This table collects calculated band gaps for 16 crystals of space group F-43m that contain oxygen. The calculations were carried out in VASP 6.6.1 with r2SCAN+rVV10. All structures had first been relaxed with PBEsol, and these relaxed structures were then used for the calculations. The mean atomic mass is fixed by the formula, so it is not one of the calculated results.

```
crystal,mean atomic mass (u),band gap (eV)
SiGeO4,27,5.0
MgAl4CdO8,27,4.2
MgSc4CdO8,32,4.2
CaLiNbSnO6,35,4.0
ZnAl4CdO8,30,3.9
Sc4ZnCdO8,35,3.6
CaLiHfNbO6,41,3.0
BaSrHfTiO6,55,2.9
MgGa4CdO8,39,2.9
ZnGa4CdO8,42,2.6
CaLiNbPbO6,44,2.5
MgIn4CdO8,52,2.0
ZnIn4CdO8,55,1.6
ZnCuRh4O8,48,0.0
CoCuRh4O8,47,0.0
Al4FeHgO8,35,0.0
```

Going down the group in the series ZnAl4CdO8 3.9 eV, ZnGa4CdO8 2.6 eV, ZnIn4CdO8 1.6 eV, the band gap goes down at every step. The data suggest that the band gap tends to decrease as the mean atomic mass increases, even if not every crystal follows this. BaSrHfTiO6 and Al4FeHgO8 are a case where the tendency fails, since BaSrHfTiO6 has the higher mean atomic mass (55 u compared with 35 u) but a band gap that is larger (2.9 eV compared with 0.0 eV).